**Computed distance to the site's neighbours and change in volume per atom of point defects in crystals that contain germanium**

What you see in the table are the distance to the site's neighbours and change in volume per atom of 8 point defects in crystals that contain germanium, calculated with PBEsol using GPAW.

<table>
<tr><th>crystal</th><th>crystal structure</th><th>defect</th><th>mean distance to neighbours (Å)</th><th>change in volume (%)</th></tr>
<tr><td>SrPd2Ge2</td><td>I4/mmm</td><td>Ba-doped, cell of 25 atoms</td><td>3.4413</td><td>1.44</td></tr>
<tr><td>Li2AlGa2Ge</td><td>Cm</td><td>Pb-doped, cell of 24 atoms</td><td>2.8618</td><td>3.62</td></tr>
<tr><td>SiGeSn2</td><td>R3m</td><td>Bi-doped, cell of 28 atoms</td><td>2.7423</td><td>1.60</td></tr>
<tr><td>Ti2Si3Ge</td><td>C222</td><td>16.7% Ga</td><td>2.7029</td><td>2.01</td></tr>
<tr><td>SiGe</td><td>Cm</td><td>20% As</td><td>2.4304</td><td>-0.26</td></tr>
<tr><td>Zr3GeO8</td><td>I-42m</td><td>Y-doped, cell of 24 atoms</td><td>2.3033</td><td>2.67</td></tr>
<tr><td>SiGe5C6</td><td>P31m</td><td>20% Al</td><td>2.0131</td><td>0.61</td></tr>
<tr><td>Si4GeC3</td><td>Pm</td><td>16.7% B</td><td>1.9529</td><td>1.78</td></tr>
</table>

Sorting by distance to the site's neighbours tells you little about the change in volume per atom. The two don't follow each other in any obvious way in this set. A quick split helps here: the 5 crystals that contain silicon come to 1.15 % in mean change in volume per atom, the others to 2.58 %.